Gap between filled and empty levels and maximum atomic spin moment of point defects in crystals that contain magnesium

For 11 point defects in crystals that contain magnesium, the gap between filled and empty levels and maximum atomic spin moment were calculated with r2SCAN using the unnamed code. The results are collected in the following table. The underlying structures are those obtained from an earlier relaxation with PBEsol.

```
crystal     crystal structure                                                              defect  gap between filled and empty levels (eV)  max. spin moment of an atom (μB)
MgZn4O5                  C2/m                                          Ni-doped, cell of 30 atoms                                       2.0                             1.637
Mg2SiO4                 P-3m1                                           N-doped, cell of 42 atoms                                       1.7                             0.530
MgTiGeO5                 Amm2                                          Cu-doped, cell of 48 atoms                                       1.3                             0.661
MgSnO2                 P2_1/m                                          Ga-doped, cell of 32 atoms                                       1.1                             0.088
MgCoGeO4                 Imma           O vacancy (next to 1 Co, 1 Ge and 2 Mg), cell of 27 atoms                                       1.0                             2.429
MgScGaSnN4                 Pm  C-doped, +3.6% biaxial strain in the (100) plane, cell of 32 atoms                                       1.0                             0.443
MgZn2O3                    Cm                                          Cu-doped, cell of 36 atoms                                       0.5                             0.673
MgCoO2                     Pc                                   Mg interstitial, cell of 33 atoms                                       0.5                             2.354
MgZnO2                   P3m1                                                            16.7% Mn                                       0.0                             3.948
Mg2Zn3CdO6                 R3                                        Zn vacancy, cell of 23 atoms                                       0.0                             0.373
Mg3Zn2O5                 R-3m                          Mg vacancy (site 1 of 2), cell of 39 atoms                                       0.0                             0.220
```

The crystals MgZnO2 with 16.7% Mn and Ga-doped MgSnO2 mark the two ends of the range in maximum atomic spin moment, with 3.948 μB and 0.088 μB, respectively. The maximum atomic spin moment and the gap between filled and empty levels do not appear to be related in any systematic way for these crystals.